### Calculated volume per atom, maximum atomic spin moment and density of crystals that contain aluminium

The following table collects volume per atom, maximum atomic spin moment and density for 6 crystals that contain aluminium. These are calculated values, obtained with r2SCAN using VASP 6.6.1. We should keep in mind that the mean atomic mass is taken from the formula. It is not a calculated result.

| crystal | mean atomic mass (u) | volume per atom (Å³) | max. spin moment of an atom (μB) | density (g/cm³) |
|---|---|---|---|---|
| AlNiCu3 (Cm) | 55.3 | 11.92 | 0.409 | 7.70 |
| Al2Mo (antifluorite) | 50.0 | 18.81 | 1.673 | 4.41 |
| AlCo2 (P-3m1) | 48.3 | 11.42 | 2.167 | 7.02 |
| AlInFe4B4 (Cmmm) | 40.8 | 9.74 | 1.616 | 6.96 |
| AlFeO3 (R3c) | 26.2 | 9.26 | 4.134 | 4.69 |
| VAlO3 (cubic perovskite) | 25.2 | 9.28 | 2.192 | 4.50 |

If we compare the volume per atom with the mean atomic mass, we see a general tendency for a larger volume per atom to come with a higher mean atomic mass. Al2Mo and AlNiCu3 are one example that goes against this tendency. Al2Mo has the larger volume per atom (18.81 Å³ against 11.92 Å³), but its mean atomic mass is lower: 50.0 u against 55.3 u. Of all the crystals listed, Al2Mo has the largest volume per atom, at 18.81 Å³. The smallest volume per atom belongs to AlFeO3, at 9.26 Å³.